We calculated the outward shift of the neighbours and density of states near the Fermi level of 13 point defects in crystals that contain arsenic with r2SCAN, running the calculations in the unnamed plane-wave code. The table gathers the results.

| crystal | crystal structure | defect | mean outward shift of neighbours (Å) | DOS within 0.4 eV of the Fermi level (states/eV per atom) |
|---|---|---|---|---|
| GaInBAs3 | P3m1 | Ga-on-In antisite, cell of 24 atoms | -0.121 | 0.04 |
| Ga6InSb5As2 | R3m | Sb-on-As antisite (next to 1 Ga and 3 In), cell of 42 atoms | 0.136 | 0.04 |
| AlB2AsP2 | Cm | P vacancy (3-fold site), +3% biaxial strain in the (10-10) plane, cell of 23 atoms | 0.859 | 0.13 |
| Sc5As4Se | I4/m | Sc vacancy (next to 5 As and 1 Se), cell of 29 atoms | 0.023 | 0.13 |
| LaOs4As12 | Im-3 | Os-on-As antisite, cell of 34 atoms | -0.105 | 0.19 |
| Hf3As2S3 | P-62m | As-on-S antisite, cell of 24 atoms | 0.062 | 0.19 |
| ThSc3As4 | Pm-3m | Sc-on-Th antisite, cell of 32 atoms | -0.097 | 0.25 |
| Ta2AsP | Imm2 | Ta vacancy (next to 4 As and 2 P), cell of 35 atoms | -0.053 | 0.33 |
| Y8SbAs3Te4 | R-3m | Sb-on-As antisite, cell of 32 atoms | 0.120 | 0.37 |
| AlAs | rock salt | Al vacancy, cell of 53 atoms | 0.083 | 0.37 |
| MgZn2As2P4 | P-42m | Zn vacancy, cell of 35 atoms | 0.399 | 0.39 |
| LaRu2As2 | I4/mmm | La-on-Ru antisite, cell of 25 atoms | 0.368 | 0.47 |
| InBiSbAs | R3m | As-on-Bi antisite, cell of 28 atoms | -0.178 | 0.48 |

It is worth checking whether density of states near the Fermi level and outward shift of the neighbours are related. In this table they show no clear connection. The largest outward shift of the neighbours belongs to the P vacancy in AlB2AsP2 (0.859 Å), the smallest to the As-on-Bi antisite in InBiSbAs (-0.178 Å). Averaged over the 3 crystals that contain phosphorus, the outward shift of the neighbours is 0.402 Å, compared with 0.029 Å for the remaining crystals.